## A table of elastic constant C13, elastic constant C33 and minimum optical phonon frequency for crystals of four elements

The elastic constant C13, elastic constant C33 and minimum optical phonon frequency shown below were not measured but calculated, with PBEsol in VASP 6.6.1, for 7 crystals of four elements.

```
crystal             C13 (GPa)  C33 (GPa)  min. optical phonon at Γ (cm⁻¹)
SrCa2AsN (P4/mmm)        17.2     137.82                            16.17
Al4SeCN2 (I-42m)        111.5     184.38                           188.12
AlFeBi2O6 (R3)           59.0     173.75                            87.33
Rb2K2Br2O (I4/mmm)        7.1      31.35                            42.12
TiCdCu2S4 (I-42m)        73.8     100.09                            56.14
ZnCd2SeS2 (P3m1)         43.2     106.42                            34.33
Li3VTe3S (R3m)            9.4      18.17                            23.62
```

There is a clear trend between the elastic constant C13 and the minimum optical phonon frequency. On the whole, the crystals with a higher elastic constant C13 also show a higher minimum optical phonon frequency. Not every pair follows the trend, however. SrCa2AsN has a higher elastic constant C13 than Rb2K2Br2O, with 17.2 GPa compared with 7.1 GPa, but its minimum optical phonon frequency of 16.17 cm⁻¹ is lower than the 42.12 cm⁻¹ of Rb2K2Br2O.